### Mean nearest-neighbour distance and ionisation energy for a set of films that contain magnesium

Below are the calculated mean nearest-neighbour distance and ionisation energy of 10 films that contain magnesium. All values were obtained with r2SCAN+D3(BJ)-ATM in the unnamed code.

| crystal | crystal structure | film | mean nearest-neighbour distance (Å) | ionisation energy (eV) |
|---|---|---|---|---|
| MgSnO3(11-20) | R-3 | 8.0 Å | 2.00 | 7.048 |
| Li2MgZrO4(100) | I-4m2 | 10.5 Å | 2.06 | 5.431 |
| MgZnO2(11-20) | R-3m | 7.5 Å | 2.03 | 4.880 |
| MgZn2O3(11-20) | P3m1 | 6.5 Å | 1.90 | 5.817 |
| Mg4VO5(001) | I4/m | 8.5 Å | 2.08 | 1.837 |
| Mg3Zn2O5(110) | I4/mmm | 6.4 Å | 2.09 | 5.090 |
| Mg4Zn3O7(100) | C2/m | 9.5 Å | 2.03 | 4.419 |
| Mg2ZnCd2S5(100) | Imm2 | 8.0 Å | 2.39 | 6.348 |
| Mg3Cd2O5(010) | Immm | 8.9 Å | 2.15 | 5.208 |
| MgGeN2(100) | Pna2_1 | 8.3 Å | 1.84 | 5.009 |

Of the crystals listed, MgSnO3(11-20) has the highest ionisation energy (7.048 eV) and Mg4VO5(001) the lowest ionisation energy (1.837 eV). Sorting by the ionisation energy does not bring the mean nearest-neighbour distance into any recognizable order.